### The mean nearest-neighbour distances of crystals of space group R3m as calculated

Using MACE 0.3.16 with MACE-MPA-0, the mean nearest-neighbour distances were calculated for 11 crystals of space group R3m, and the table below presents them side by side. While the other values are calculated, the mean atomic mass simply follows from the chemical formula of each crystal.

```
crystal      mean nearest-neighbour distance (Å)  mean atomic mass (u)
ZnPbTeS                                    2.668                108.06
GaInSb2                                    2.734                107.02
LiGaTe2                                    2.626                 82.97
Si3Ge2Sn5                                  2.548                 82.31
MgTe                                       2.815                 75.95
Mg5Te4Se                                   2.744                 71.09
SrCaPt3O8                                  2.100                 64.69
Al3In2As3N2                                2.263                 56.34
ZrHfAl4C5                                  2.093                 39.79
ScZnGaO4                                   1.988                 34.87
Si7Ge                                      2.370                 33.65
```

Of all the crystals in the table, MgTe has the largest mean nearest-neighbour distance, at 2.815 Å, whereas ScZnGaO4 has the smallest mean nearest-neighbour distance, at 1.988 Å. The table suggests that the mean nearest-neighbour distance follows the mean atomic mass in the same direction, so that a higher mean atomic mass generally goes along with a larger mean nearest-neighbour distance. ZnPbTeS and MgTe run against this tendency. ZnPbTeS has the higher mean atomic mass (108.06 u against 75.95 u), while its mean nearest-neighbour distance of 2.668 Å is smaller than the 2.815 Å of MgTe.